### Results for crystals that contain hydrogen: band gap and effective electron mass

Below are band gap and effective electron mass of 8 crystals that contain hydrogen, all computed with r2SCAN using GPAW. These calculations use structures relaxed with PBEsol.

| crystal | structure | band gap (eV) | electron mass (mₑ) |
|---|---|---|---|
| YBiH2O4 | Pm | 3.073 | 0.51 |
| Na2LiAlH6 | Fm-3m | 3.330 | 0.53 |
| Sr3Ga3SiGe2H3 | R3 | 0.718 | 0.27 |
| MgFePbH6 | F-43m | 1.153 | 0.85 |
| LaH2F | P6/mmm | 2.821 | 1.52 |
| LaYH2O4 | Pm | 4.492 | 0.61 |
| K4HF3 | P4/mmm | 4.217 | 0.65 |
| K2MgH4 | I4/mmm | 4.100 | 0.47 |

In this set, the effective electron mass does not follow the band gap in any clear way. Values of band gap run from 0.718 eV (Sr3Ga3SiGe2H3) up to 4.492 eV (LaYH2O4).